Below are maximum gap near the Fermi level and change in volume per atom for 9 arsenic-doped crystals that contain selenium. All values come from r2SCAN+D3(BJ) calculations run in VASP.

```
crystal	crystal structure	defect	max. gap near the Fermi level (eV)	change in volume (%)
WSeS	P3m1	As-doped, cell of 36 atoms	0.62	-0.2
Zr3Se4S2	P-3m1	As-doped, cell of 36 atoms	0.33	-0.5
Ga3Se2S	P3m1	As-doped, cell of 36 atoms	0.85	-0.6
InSe	R3m	As-doped, cell of 28 atoms	0.54	-0.6
W2Mo2Se3S5	P3m1	As-doped, cell of 36 atoms	0.41	-0.6
MoSe2	R3m	As-doped, cell of 36 atoms	0.84	-1.1
GaSe	R3m	As-doped, cell of 28 atoms	1.02	-1.2
ZrHf3Se8	P2/m	As-doped, cell of 24 atoms	0.42	-1.3
Sb4Te5Se	R3m	As-doped, cell of 40 atoms	0.22	-1.4
```

Knowing the change in volume per atom of a crystal in this table says little about its maximum gap near the Fermi level.